# Point defects in crystals that contain zirconium: calculated substitution energy, maximum atomic spin moment, change in volume per atom and maximum gap near the Fermi level

The values below are substitution energy, maximum atomic spin moment, change in volume per atom and maximum gap near the Fermi level of 8 point defects in crystals that contain zirconium, computed with PBE as implemented in the unnamed plane-wave code.

| crystal | crystal structure | defect | substitution energy (eV) | max. spin moment of an atom (μB) | change in volume (%) | max. gap near the Fermi level (eV) |
|---|---|---|---|---|---|---|
| ZrHfTi2O8 | Pmm2 | N-doped, cell of 24 atoms | 5.6 | 0.584 | 0.967 | 0.690 |
| Sr2ZrHfO6 | I4/m | N-doped, cell of 30 atoms | 5.6 | 0.561 | 0.641 | 2.953 |
| Ba2SrZr2SnO9 | Cmmm | N-doped, cell of 30 atoms | 5.2 | 0.584 | 0.758 | 2.688 |
| Zr3Hf3N4O6 | Cm | C-doped, cell of 32 atoms | 4.2 | 0.371 | 0.620 | 2.015 |
| BaZrO3 | I4/mcm | La-doped, cell of 30 atoms | 3.8 | 0.183 | 4.079 | 3.191 |
| ZrHfGe2O8 | I-4 | Bi-doped, cell of 24 atoms | 3.5 | 0.145 | 5.698 | 2.167 |
| ZrHf3O8 | Amm2 | Y-doped, cell of 24 atoms | 2.1 | 0.080 | 2.172 | 4.314 |
| SrZrAg2Te4 | Cmm2 | Ca-doped, cell of 32 atoms | −2.2 | 0.141 | −1.820 | 0.801 |

As a tendency, the maximum atomic spin moment grows with the substitution energy across these crystals. Against this tendency, N-doped Sr2ZrHfO6 combines a higher substitution energy than N-doped Ba2SrZr2SnO9 (5.6 eV against 5.2 eV) with a maximum atomic spin moment that is smaller (0.561 μB against 0.584 μB).